# Electron affinity, ionisation energy and minimum direct gap across a set of films that contain sulfur

Here we look at 9 films that contain sulfur. For each one, the electron affinity, ionisation energy and minimum direct gap were computed with PBE+D4, using CP2K, and the results are collected in the table. The structures used here were relaxed beforehand with PBE, another method.

| crystal | crystal structure | film | electron affinity (eV) | ionisation energy (eV) | minimum direct gap (eV) |
|---|---|---|---|---|---|
| CsRbGa2S4(100) | C2 | 14.1 Å | 2.2 | 4.8 | 2.61 |
| BaS2(010) | C2/c | 4.8 Å | 3.4 | 5.3 | 1.94 |
| Zn5Se3S2(100) | I-4m2 | 8.0 Å | 3.7 | 5.7 | 2.04 |
| Cd5Te2S3(100) | I-4m2 | 4.4 Å | 3.8 | 5.2 | 1.48 |
| MgHg2SeS2(11-20) | P3m1 | 4.3 Å | 3.9 | 6.0 | 2.14 |
| Hg2SeS(11-20) | P3m1 | 4.3 Å | 4.2 | 5.6 | 1.50 |
| Al2CS(11-20) | R-3m | 6.4 Å | 4.3 | 4.7 | 0.65 |
| CuInS2(110) | I-42d | 7.9 Å | 4.4 | 5.1 | 0.68 |
| ZnCdHg2S4(010) | Cm | 6.2 Å | 4.4 | 5.8 | 1.38 |

The largest minimum direct gap belongs to CsRbGa2S4(100) (2.61 eV), the smallest to Al2CS(11-20) (0.65 eV). In this table, minimum direct gap and electron affinity tend to pull against each other, with a larger minimum direct gap in most cases pairing with a smaller electron affinity. The trend breaks for MgHg2SeS2(11-20) and BaS2(010): MgHg2SeS2(11-20) has a larger minimum direct gap (2.14 eV, against 1.94 eV for BaS2(010)), but the electron affinity of MgHg2SeS2(11-20) is larger, at 3.9 eV against 3.4 eV.